Computed values of bulk moduli for crystals of two elements

The table below lists the bulk moduli of 12 crystals of two elements, as calculated with r2SCAN+rVV10 in the unnamed code. It should be kept in mind that the mean atomic mass depends only on the formula and is not a computed result.

```
crystal               mean atomic mass (u)  bulk modulus (GPa)
MgB2 (AlB2 type)                        15                 150
AlB2 (AlB2 type)                        16                 188
YB6 (CaB6 type)                         22                 181
Al12W (Im-3)                            39                  98
SrF2 (fluorite)                         42                  77
Li2Te (antifluorite)                    47                  28
ZrSi2 (Cmcm)                            49                 130
MgZn2 (P6_3/mmc)                        52                  78
NiAs (NiAs type)                        67                 153
IrO2 (rutile)                           75                 299
PtAl2 (fluorite)                        83                 144
TbN (rock salt)                         86                 158
```

The highest bulk modulus in the table is found for IrO2, at 299 GPa, and the lowest bulk modulus for Li2Te, at 28 GPa. When the bulk modulus is compared with the mean atomic mass, no consistent pattern is found for these crystals. The crystals MgB2 and NiAs have nearly the same bulk modulus (150 GPa and 153 GPa), yet their values of mean atomic mass differ clearly: 15 u against 67 u.